**Mean nearest-neighbour distance, maximum atomic spin moment and work function of films with (100) faces that contain nickel**

Using PBEsol in VASP, we calculated the mean nearest-neighbour distance, maximum atomic spin moment and work function of 16 films with (100) faces that contain nickel, and the results are listed below.

| crystal | crystal structure | film | mean nearest-neighbour distance (Å) | max. spin moment of an atom (μB) | work function (eV) |
|---|---|---|---|---|---|
| NaNiO2(100) | C2/m | 10.0 Å | 1.9702 | 0.691 | 5.18 |
| Ni3Pd2(100) | C2/m | 11.0 Å | 2.4883 | 0.817 | 5.01 |
| FeNi4(100) | C2/m | 3.6 Å | 2.3591 | 2.823 | 5.01 |
| CoNi3(100) | I4/mmm | 5.2 Å | 2.4106 | 1.912 | 4.98 |
| Ni5Pd2(100) | C2/m | 4.0 Å | 2.3972 | 0.841 | 4.93 |
| Fe2Ni5(100) | C2/m | 15.0 Å | 2.4203 | 2.722 | 4.90 |
| Fe3Ni2Pt(100) | Cmmm | 5.4 Å | 2.4552 | 3.030 | 4.89 |
| FeNi3(100) | I4/mmm | 7.0 Å | 2.4106 | 3.003 | 4.82 |
| FeNi2Pd(100) | I4/mmm | 5.4 Å | 2.4954 | 3.099 | 4.79 |
| Tl2NiSnTe4(100) | I-42m | 12.5 Å | 2.7433 | 0.727 | 4.75 |
| Fe3Ni2(100) | C2/m | 17.0 Å | 2.3705 | 2.617 | 4.72 |
| Ni2Pd(100) | Immm | 5.2 Å | 2.4451 | 0.821 | 4.70 |
| HfCoNiSi2(100) | I-4m2 | 5.5 Å | 2.3111 | 0.277 | 4.65 |
| CaCoNiAs2(100) | I-4m2 | 6.0 Å | 2.3950 | 0.000 | 4.04 |
| PrNi2B2C(100) | I4/mmm | 7.2 Å | 1.8341 | 2.079 | 3.93 |
| Sc2InFeNi(100) | – | 7 Å, Fe at the surface | 2.5377 | 2.156 | 3.47 |

For these crystals, maximum atomic spin moment and work function do not follow each other in any clear way. The largest work function in the table belongs to NaNiO2(100) (5.18 eV). The smallest work function belongs to Sc2InFeNi(100) (3.47 eV).